### Calculated outward shift of the neighbours, maximum shift of a host atom, defect formation energy and maximum gap near the Fermi level for point defects in crystals that contain tungsten

For 9 point defects in crystals that contain tungsten, outward shift of the neighbours, maximum shift of a host atom, defect formation energy and maximum gap near the Fermi level were calculated with r2SCAN using VASP. The results are listed below.

```
crystal,crystal structure,defect,mean outward shift of neighbours (Å),max. shift of a host atom (Å),defect formation energy (eV),max. gap near the Fermi level (eV)
WMoO6,P4mm,"Mo-on-W antisite, cell of 32 atoms",0.0,0.017,0.859,0.377
W2MoS6,–,"Mo vacancy, sheet, cell of 35 atoms",0.1,0.089,7.003,0.607
WTeSe,–,"W-on-Se antisite, sheet, cell of 36 atoms",0.1,0.129,6.105,0.470
MnWO4,P2/c,"O vacancy (next to 1 Mn and 2 W), cell of 23 atoms",0.0,0.135,5.410,0.918
Ba2ZnWO6,Fm-3m,"Zn-on-W antisite, cell of 40 atoms",0.1,0.138,11.113,3.097
WSeS,–,"Se vacancy, sheet, cell of 35 atoms",0.0,0.146,2.582,1.308
HfWO5,C2/m,"O vacancy (next to 2 Hf and 1 W), cell of 27 atoms",0.0,0.305,5.517,1.587
WMoPb2O8,I-4,"Pb vacancy (site 2 of 2), cell of 23 atoms",0.3,0.823,5.748,1.734
Cd2WMoO8,P2,"O vacancy (site 4 of 4), cell of 23 atoms",0.3,0.879,4.878,1.657
```

At the top of the maximum gap near the Fermi level range is the Zn-on-W antisite in Ba2ZnWO6 with 3.097 eV. At the bottom is the Mo-on-W antisite in WMoO6 with 0.377 eV. The table shows a tendency for maximum shift of a host atom to be larger where maximum gap near the Fermi level is larger. An exception: the Zn-on-W antisite in Ba2ZnWO6 has a maximum gap near the Fermi level of 3.097 eV against 1.587 eV for the O vacancy in HfWO5, so the larger value, but a maximum shift of a host atom of 0.138 Å against 0.305 Å, which is smaller.

The defects carry no charge. Atoms removed or added are exchanged with the pure elements.